Films with (001) faces that contain silicon: surface energy and mean nearest-neighbour distance

The values in the following table, the surface energy and mean nearest-neighbour distance of 14 films with (001) faces that contain silicon, were obtained from PET-MAD-S 1.6 calculations in UPET 0.3.1.

\begin{tabular}{lrrrr}
\hline
crystal & crystal structure & film & surface energy (J/m²) & mean nearest-neighbour distance (Å) \\
\hline
HfSi(001) & Pnma & 7.8 Å & 2.4 & 2.53 \\
TiSi2(001) & Fddd & 10.7 Å & 1.9 & 2.50 \\
TiTa2Si6(001) & C222 & 19.8 Å & 2.3 & 2.54 \\
Ta2VSi6(001) & C222 & 6.5 Å & 2.4 & 2.52 \\
W2MoSi6(001) & C222 & 6.6 Å & 2.0 & 2.55 \\
SrPtSi(001) & P2\_13 & 9.7 Å & 1.2 & 2.57 \\
IrSi(001) & Pnma & 6.3 Å & 2.2 & 2.35 \\
ZrSi(001) & Pnma & 5.3 Å & 2.3 & 2.55 \\
Ta2NbSi6(001) & C222 & 13.1 Å & 2.4 & 2.56 \\
W3Mo2Si10(001) & C2/m & 14.8 Å & 2.3 & 2.55 \\
TiTa2Si4Ge2(001) & C222 & 13.4 Å & 2.4 & 2.59 \\
HfTiSi4(001) & C2/m & 6.4 Å & 1.7 & 2.47 \\
NiSi(001) & P2\_13 & 11.2 Å & 0.9 & 2.31 \\
FeSi(001) & P2\_13 & 6.6 Å & 2.7 & 2.29 \\
\hline
\end{tabular}

The largest mean nearest-neighbour distance belongs to TiTa2Si4Ge2(001) (2.59 Å) and the smallest to FeSi(001) (2.29 Å). Sorting the crystals by surface energy leaves their mean nearest-neighbour distance without any recognisable pattern.